**Crystals of space group Pnc2: density, band gap and lattice parameter b**

VASP calculations with r2SCAN gave the density, band gap and lattice parameter b of the 10 crystals of space group Pnc2 in the table.

```
crystal  density (g/cm³)  band gap (eV)  b (Å)
WMoC               12.95            0.0   4.73
HfSnO4              8.31            3.8   4.84
WSiO4               8.22            0.0   4.24
VWO4                7.66            0.0   4.56
ZnWSe4              7.20            0.0   5.48
CdWSe4              7.17            0.0   5.56
ZrSnO4              6.21            3.8   4.92
SnSiO4              5.94            3.3   4.48
TiGeO4              5.25            2.9   4.47
TiVO4               4.52            0.0   4.50
```

The lattice parameter b is largest for CdWSe4 (5.56 Å) and smallest for WSiO4 (4.24 Å). No pattern connecting density and lattice parameter b emerges from this table.